**Maximum gap near the Fermi level and defect formation energy across point defects in crystals that contain silver**

This section reports the maximum gap near the Fermi level and defect formation energy of 13 point defects in crystals that contain silver. The values were computed at the r2SCAN level using GPAW 26.7.0.

\begin{tabular}{lrrrr}
\hline
crystal & crystal structure & defect & max. gap near the Fermi level (eV) & defect formation energy (eV) \\
\hline
AgBr & rock salt & Ag vacancy, cell of 31 atoms & 1.39 & -0.5 \\
Cu7AgO4 & R-3m & Cu vacancy (site 3 of 3), cell of 23 atoms & 0.80 & 0.7 \\
SrAgAs & P6\_3/mmc & As-on-Ag antisite, cell of 24 atoms & 0.26 & 0.8 \\
CuAgPO4 & P2\_1/c & Ag vacancy, cell of 27 atoms & 2.44 & 1.0 \\
AlAgO2 & R-3m & Ag vacancy, cell of 27 atoms & 2.01 & 1.4 \\
Ag2PdO2 & Immm & Pd vacancy, cell of 34 atoms & 0.26 & 1.7 \\
AgReO4 & I4\_1/a & Ag vacancy, cell of 47 atoms & 2.51 & 1.8 \\
Ag5PS4Cl2 & Amm2 & Ag interstitial, cell of 37 atoms & 1.44 & 1.8 \\
Na4Ag4Te2SeS & I4mm & Te vacancy, cell of 23 atoms & 0.90 & 2.2 \\
AlGaAg2Se4 & I-4 & Ag-on-Ga antisite, cell of 32 atoms & 1.21 & 2.8 \\
BaAgAs & P6\_3/mmc & Ba vacancy, cell of 23 atoms & 0.34 & 4.3 \\
InAgS2 & I-42d & In vacancy, cell of 31 atoms & 0.93 & 4.8 \\
TaAgO3 & R-3c & Ta vacancy, cell of 39 atoms & 1.74 & 14.7 \\
\hline
\end{tabular}

The defect formation energy ranges from -0.5 eV for the Ag vacancy in AgBr to 14.7 eV for the Ta vacancy in TaAgO3. No clear trend connects the maximum gap near the Fermi level with the defect formation energy here.

All defects are taken as neutral. The energies are given for atoms exchanged with the pure elements.